### Films with (010) faces and their calculated surface energy and mean nearest-neighbour distance

Below, surface energy and mean nearest-neighbour distance for 16 films with (010) faces. All of it was calculated in the chgnet package at the CHGNet 0.3.0 level.

| crystal | crystal structure | film | surface energy (J/m²) | mean nearest-neighbour distance (Å) |
|---|---|---|---|---|
| NbW2Mo(010) | Cmm2 | 9.0 Å | 2.1 | 2.72 |
| Ga(010) | Cmce | 3.9 Å | 0.3 | 2.70 |
| Ge2TeSe(010) | Cm | 4.0 Å | 0.1 | 2.67 |
| Na2MnCl4(010) | Pbam | 17.6 Å | 0.2 | 2.59 |
| Hf2NiCu(010) | Amm2 | 8.1 Å | 1.4 | 2.57 |
| WMo3Si8(010) | Immm | 7.9 Å | 0.6 | 2.54 |
| Ta2AsP(010) | Imm2 | 6.8 Å | 1.4 | 2.53 |
| PtSi(010) | Pnma | 5.5 Å | 0.8 | 2.41 |
| CoNiGe2(010) | Pmn2_1 | 15.8 Å | 1.3 | 2.35 |
| Zn3SeS2(010) | Imm2 | 5.8 Å | 0.4 | 2.32 |
| Ga2S3(010) | Cc | 9.6 Å | 0.2 | 2.25 |
| HfWO4(010) | Cmmm | 14.0 Å | 0.7 | 2.04 |
| CoNiF4(010) | Cmmm | 10.0 Å | 0.4 | 2.01 |
| Si2GeN4(010) | P2_1/m | 4.4 Å | 1.9 | 1.71 |
| AlB2N3(010) | Cc | 12.1 Å | 1.2 | 1.50 |
| CaCd2C3N6(010) | C2/m | 5.3 Å | 0.2 | 1.49 |

Sorting by mean nearest-neighbour distance does not put the surface energy in any recognisable order. Compare Na2MnCl4(010) and Hf2NiCu(010): the mean nearest-neighbour distance is almost equal (2.59 Å against 2.57 Å), the surface energy is not (0.2 J/m² against 1.4 J/m²).